The following table holds volume per atom and band gap of 20 crystals that contain oxygen, as computed with BLYP in SIESTA. Mean atomic mass needs no calculation. The formula fixes it. These results do not settle whether all the crystals can be made. A few of them exist only on paper.

\begin{tabular}{lrrrr}
\hline
crystal & structure & volume per atom (Å³) & band gap (eV) & mean atomic mass (u) \\
\hline
WSnO5 & I4mm & 19.9 & 1.332 & 54.65 \\
Ta2O5 & I4/mmm & 19.5 & 1.557 & 63.13 \\
BaCaZr2O6 & P4/mmm & 15.2 & 3.112 & 45.59 \\
CrOsW2O12 & Imm2 & 13.9 & 0.000 & 50.12 \\
Cu2O & Pn-3m & 13.8 & 0.475 & 47.70 \\
ZrO & P-62m & 13.6 & 0.000 & 53.61 \\
Ta2O5 & Cm & 13.6 & 2.866 & 63.13 \\
BaSrTi2O6 & I4mm & 13.5 & 1.803 & 41.67 \\
ZnSeO4 & Pnma & 13.5 & 1.524 & 34.72 \\
V2CuO6 & C2/m & 13.4 & 0.477 & 29.05 \\
AgNbO3 & R3c & 13.2 & 2.163 & 49.75 \\
ZnO & P4\_2/mnm & 13.2 & 0.960 & 40.69 \\
HfTiO4 & I4\_1/amd & 12.7 & 3.393 & 48.39 \\
ZnSO4 & Pnma & 12.1 & 3.627 & 26.91 \\
CoAgO2 & P4/mmm & 11.9 & 0.000 & 49.70 \\
InCuH2O2 & P-4m2 & 11.9 & 0.000 & 35.40 \\
TiTaO4 & Cmmm & 11.7 & 0.000 & 48.80 \\
TiO2 & P4\_2/mnm & 11.0 & 1.755 & 26.62 \\
V2O5 & C2/c & 10.9 & 1.279 & 25.98 \\
CrFe3O6 & R3 & 10.4 & 0.399 & 31.55 \\
\hline
\end{tabular}

Mean band gap: 0.317 eV for the 3 crystals that contain copper, 1.516 eV for all others. For this set, knowing the band gap tells us little about the volume per atom.